### Table: bulk modulus, elastic constant C44 and elastic constant C11 of crystals with the fcc structure

For 6 crystals with the fcc structure, the bulk modulus, elastic constant C44 and elastic constant C11 were calculated with AM05 using SIESTA. The results are tabulated below.

```json
[
  {"crystal": "Mg", "bulk modulus (GPa)": 37.8, "C44 (GPa)": 27.40, "C11 (GPa)": 49},
  {"crystal": "Sc", "bulk modulus (GPa)": 55.4, "C44 (GPa)": 37.30, "C11 (GPa)": 73},
  {"crystal": "Al", "bulk modulus (GPa)": 94.5, "C44 (GPa)": 47.47, "C11 (GPa)": 141},
  {"crystal": "Hf", "bulk modulus (GPa)": 114.0, "C44 (GPa)": 71.82, "C11 (GPa)": 146},
  {"crystal": "Cu", "bulk modulus (GPa)": 175.3, "C44 (GPa)": 105.27, "C11 (GPa)": 215},
  {"crystal": "Co", "bulk modulus (GPa)": 233.8, "C44 (GPa)": 158.50, "C11 (GPa)": 320}
]
```

Ranking the crystals by bulk modulus and by elastic constant C44 gave the same list, with no exceptions. The highest bulk modulus in the table was found for Co, at 233.8 GPa. The lowest bulk modulus was that of Mg, at 37.8 GPa.